For 13 films with (001) faces, the minimum direct gap, electron affinity and ionisation energy were calculated with LAK, using VASP, and are given below. Before these calculations, all structures had been relaxed with PBEsol.

```
crystal         crystal structure                     film  minimum direct gap (eV)  electron affinity (eV)  ionisation energy (eV)
NaMgAs(001)                P4/nmm                   14.2 Å                    1.696                     1.5                   3.192
BaO(001)                rock salt                   16.8 Å                    2.499                     0.9                   3.278
ScInN2(001)              I4_1/amd                    9.1 Å                    1.393                     3.2                   3.900
PbTe(001)               rock salt                    9.7 Å                    1.003                     3.5                   4.505
PbS(001)                rock salt                    5.9 Å                    2.289                     2.4                   4.526
KSbO2(001)                   C2/c                    9.2 Å                    2.443                     2.2                   4.613
SrS(001)                        –  15 Å, Sr at the surface                    3.061                     1.8                   4.873
RbHfAgTe3(001)             P2_1/m                   10.0 Å                    1.095                     4.0                   5.120
Sr3Cd2S5(001)                   –  15 Å, Cd at the surface                    1.557                     5.2                   6.327
LiAlO2(001)              P4_12_12                    9.4 Å                    4.431                     2.2                   6.677
Sr3Zn2S5(001)                   –  15 Å, Zn at the surface                    1.024                     6.0                   6.847
Ge2SnO6(001)                 C2/c                    5.3 Å                    1.968                     5.4                   7.130
LiCl(001)               rock salt                   12.8 Å                    6.824                     0.7                   7.533
```

Where the minimum direct gap was larger, the electron affinity was usually smaller. Ge2SnO6(001) and ScInN2(001) went against this. With a minimum direct gap of 1.968 eV, Ge2SnO6(001) exceeded ScInN2(001), at 1.393 eV, yet the electron affinity of Ge2SnO6(001) was 5.4 eV and thus larger than the 3.2 eV of ScInN2(001). The values for KSbO2(001) and NaMgAs(001) did not follow the tendency either. The minimum direct gap was 2.443 eV for KSbO2(001) and 1.696 eV for NaMgAs(001), so it was larger for KSbO2(001), and yet the electron affinity of KSbO2(001), at 2.2 eV, was larger than the 1.5 eV of NaMgAs(001). No crystal in the table had a minimum direct gap above that of LiCl(001), which was 6.824 eV, or below that of PbTe(001), which was 1.003 eV.